**Fermi velocity and density of states near the Fermi level of crystals that contain tin**

For 13 crystals that contain tin, the Fermi velocity and density of states near the Fermi level were calculated with PBE using ABINIT. The results are collected in the following table. Unlike the other columns, the mean atomic mass is derived from the formula alone and not from the calculations.

| crystal | structure | mean atomic mass (u) | mean Fermi velocity (×10⁵ m/s) | DOS within 0.2 eV of the Fermi level (states/eV per atom) |
|---|---|---|---|---|
| Al2Sn | Immm | 58 | 13.9 | 0.5 |
| Si2Sn | P6/mmm | 58 | 10.9 | 0.6 |
| Si2Sn | I4/mmm | 58 | 11.8 | 0.5 |
| SiSn | rock salt | 73 | 12.6 | 0.5 |
| SiSn | CsCl type | 73 | 13.1 | 0.6 |
| Cu3Sn | Cu3Au type | 77 | 10.6 | 0.3 |
| GeSn | I-4m2 | 96 | 11.9 | 0.5 |
| AgSn2 | P6/mmm | 115 | 9.1 | 0.4 |
| SnSb | WC type | 120 | 11.4 | 0.5 |
| SnTe | WC type | 123 | 6.5 | 0.4 |
| ZnPtSn2 | P-3m1 | 124 | 8.6 | 0.4 |
| HfPtSn | half-Heusler | 164 | 6.4 | 0.7 |
| Pt3Sn | Cu3Au type | 176 | 3.0 | 0.3 |

The highest Fermi velocity in the table belongs to Al2Sn (13.9 ×10⁵ m/s), whereas the lowest Fermi velocity is found for Pt3Sn (3.0 ×10⁵ m/s). Ordering the crystals by mean atomic mass shows that the Fermi velocity mostly runs the other way. Those with a higher mean atomic mass usually have a lower Fermi velocity.

The trend does not hold for all pairs. The mean atomic mass of GeSn is higher than that of Si2Sn (P6/mmm) (96 u against 58 u), but its Fermi velocity is higher (11.9 ×10⁵ m/s against 10.9 ×10⁵ m/s). A comparison of group means shows that the 3 crystals that contain platinum average 6.0 ×10⁵ m/s in Fermi velocity, and the others 11.2 ×10⁵ m/s.